Below are 8 crystals of space group P2_1/m. Their volume per atom, band gap and density come from calculations with vdW-DF-C09, run in SIESTA. Keep in mind that the mean atomic mass is fixed by the formula. It is not an outcome of the calculations.

```
crystal  volume per atom (Å³)  band gap (eV)  density (g/cm³)  mean atomic mass (u)
ReWTeS3                  19.0           0.00              8.7                    99
WMoTeS3                  19.5           0.41              7.2                    84
WSnTeS3                  22.6           0.00              6.5                    88
Ag2CO3                   12.0           0.51              6.3                    46
LaYO3                    14.7           3.90              6.2                    55
MoSnO5                   12.3           2.07              5.7                    42
MoO3                     12.1           1.54              4.9                    36
NaClO3                   13.4           4.55              2.6                    21
```

On the whole, a higher density goes with a smaller band gap in this table. A few crystals may not follow this. The tendency does not hold everywhere. Take LaYO3 and MoO3. The density of LaYO3 is 6.2 g/cm³ and that of MoO3 is 4.9 g/cm³, so LaYO3 has the higher density. Even so, the band gap of LaYO3 is larger than that of MoO3, 3.90 eV compared with 1.54 eV.